**Computed formation energy, volume per atom and lattice parameter c for crystals of the WC type**

The table below lists 11 crystals of the WC type with their formation energy, volume per atom and lattice parameter c, all calculated with PET-MAD-S 1.6 in UPET 0.3.1.

| crystal | formation energy (eV/atom) | volume per atom (Å³) | c (Å) |
|---|---|---|---|
| PbBi | 0.108 | 31.7 | 5.840 |
| CdPb | 0.086 | 27.5 | 5.336 |
| HgPb | 0.032 | 28.2 | 5.265 |
| AuRu | 0.497 | 15.4 | 4.583 |
| IrRu | -0.036 | 13.9 | 4.348 |
| RuMo | 0.079 | 14.6 | 4.294 |
| ZnPb | 0.222 | 24.4 | 4.276 |
| InP | 0.114 | 21.6 | 3.407 |
| YN | -1.521 | 14.7 | 3.040 |
| ZrC | -0.277 | 13.7 | 2.957 |
| WC | -0.222 | 10.5 | 2.854 |

There is a tendency for the volume per atom to be larger where the lattice parameter c is larger. An exception to this is IrRu compared with InP. Its lattice parameter c is larger (4.348 Å against 3.407 Å), and still its volume per atom (13.9 Å³) is smaller than that of InP (21.6 Å³). The same happens with AuRu and ZnPb. Although AuRu has the larger lattice parameter c, 4.583 Å against 4.276 Å, its volume per atom of 15.4 Å³ is smaller than that of ZnPb, which is 24.4 Å³.